Crystals of space group P4/mmm that contain aluminium: elastic constant C13 and volume per atom

In this exercise we look at 6 crystals of space group P4/mmm that contain aluminium. Their elastic constant C13 and volume per atom were calculated with PET-OMat-S, using UPET, and are listed in the table.

| crystal | C13 (GPa) | volume per atom (Å³) |
|---|---|---|
| AlInAs2 | 34.10 | 21.3 |
| Al2CuAg | 76.27 | 15.2 |
| VAl | 99.02 | 14.3 |
| Al7Cu2Ru5 | 114.88 | 13.5 |
| Ba2NbAlO6 | 99.80 | 13.3 |
| NbAlPb2O6 | 110.28 | 12.7 |

Al7Cu2Ru5 has the highest elastic constant C13 in the table, 114.88 GPa, and AlInAs2 the lowest, 34.10 GPa. On the whole, the volume per atom is smaller where the elastic constant C13 is higher. Against this tendency, Al7Cu2Ru5 has a higher elastic constant C13 than Ba2NbAlO6 (114.88 GPa against 99.80 GPa) and still a larger volume per atom (13.5 Å³ against 13.3 Å³).